The formation energy, density of states near the Fermi level and density given here for 8 crystals of space group P-6 were obtained by calculation, using r2SCAN as implemented in VASP 6.6.1. The column with the mean atomic mass is derived from the formula of each crystal rather than calculated.

| crystal | formation energy (eV/atom) | DOS within 0.2 eV of the Fermi level (states/eV per atom) | mean atomic mass (u) | density (g/cm³) |
|---|---|---|---|---|
| Pt6Si2Ge | -0.56 | 0.19 | 144.4 | 16.1 |
| Hf6FeTeS | -0.53 | 0.60 | 142.9 | 12.6 |
| TlPd6BBi | -0.18 | 0.34 | 118.1 | 12.1 |
| Ta2NbP3 | -0.47 | 0.38 | 91.3 | 8.5 |
| Zr6FeTeS | -0.65 | 0.76 | 84.8 | 7.1 |
| Ti3Co3SiGe2 | -0.62 | 0.70 | 54.9 | 6.9 |
| Ti3Co3Si2Ge | -0.69 | 0.68 | 49.9 | 6.4 |
| Ti6FeTeS | -0.58 | 0.90 | 55.9 | 5.9 |

- TlPd6BBi has the highest formation energy in this set, -0.18 eV/atom, while Ti3Co3Si2Ge has the lowest, -0.69 eV/atom.
- Looking at the mean atomic mass and the formation energy side by side, the two tend to rise together.
- Compare Pt6Si2Ge with TlPd6BBi. Although Pt6Si2Ge has the higher mean atomic mass (144.4 u, against 118.1 u for TlPd6BBi), its formation energy of -0.56 eV/atom is lower than the -0.18 eV/atom of TlPd6BBi.
- The formation energy neither rises nor falls steadily along Ti6FeTeS -0.58 eV/atom, Zr6FeTeS -0.65 eV/atom, Hf6FeTeS -0.53 eV/atom, even though only one element changes down a group.